The table below lists the formation energy, band gap on the k-point mesh and volume per atom of 20 crystals that contain thallium, calculated with PBE+U in VASP. Zero stands for any gap under 0.1 eV. The mean atomic mass needs no calculation of this kind, since it follows from the formula of each crystal.

| crystal | formation energy (eV/atom) | mean atomic mass (u) | gap on the k-point mesh (eV) | volume per atom (Å³) |
|---|---|---|---|---|
| Eu4AlTl (F-43m) | -0.20 | 139.87 | 0.00 | 36.43 |
| Eu4DyInTl2 (I4/mcm) | -0.31 | 161.74 | 0.00 | 34.71 |
| Gd2Tl3Au6 (R-3c) | -0.29 | 191.77 | 0.00 | 23.84 |
| VTl2F5 (Cmcm) | -2.67 | 69.34 | 2.58 | 20.80 |
| CsMnTlO3 (Cmcm) | -1.52 | 73.37 | 1.13 | 20.41 |
| Na8Tl6Co2O9 (P-3) | -1.21 | 66.88 | 0.51 | 18.93 |
| Cr2In2Tl2O7 (P-3m1) | -1.49 | 65.72 | 0.00 | 18.63 |
| KTl2FeF6 (Fm-3m) | -2.53 | 61.77 | 4.11 | 18.35 |
| RbTlFeF6 (Imma) | -2.57 | 51.08 | 0.00 | 17.90 |
| V2Tl3BiO8 (P-3m1) | -1.84 | 75.14 | 2.41 | 17.59 |
| CrTlPbF6 (P-31c) | -2.69 | 64.17 | 3.05 | 17.53 |
| Zr2MnTlF11 (C2/m) | -3.61 | 43.38 | 4.08 | 16.93 |
| Li2VTl3F9 (Pmc2_1) | -2.68 | 56.60 | 1.64 | 16.80 |
| VTlFeF6 (Imma) | -2.78 | 47.24 | 2.24 | 16.64 |
| GdTlMo2O8 (P4/nnc) | -2.41 | 56.79 | 3.77 | 16.01 |
| MgTl2FeF7 (Imma) | -2.77 | 56.54 | 2.80 | 15.93 |
| NaTl2NiF6 (Fm-3m) | -2.24 | 60.44 | 0.00 | 14.86 |
| CrTlCoO4 (Imma) | -1.62 | 54.19 | 0.27 | 12.43 |
| Ga2Tl2Co2O9 (Pbam) | -1.44 | 54.00 | 0.00 | 12.39 |
| Li3Mn5Tl4O12 (C2/m) | -1.60 | 54.38 | 0.00 | 12.33 |

- As a rule, a higher formation energy goes with a smaller band gap on the k-point mesh in this table, with some exceptions.
- Compare CsMnTlO3 and RbTlFeF6: the formation energy is higher for CsMnTlO3 (-1.52 eV/atom, against -2.57 eV/atom), but the band gap on the k-point mesh is larger (1.13 eV, against 0.00 eV).
- Of KTl2FeF6 and VTlFeF6, KTl2FeF6 has the higher formation energy, -2.53 eV/atom to -2.78 eV/atom, and still its band gap on the k-point mesh (4.11 eV) is larger than that of VTlFeF6 (2.24 eV). So this pair breaks the tendency too.
- If you separate the 9 crystals that contain fluorine from the others, the mean band gap on the k-point mesh comes to 2.28 eV for them and 0.74 eV for the rest.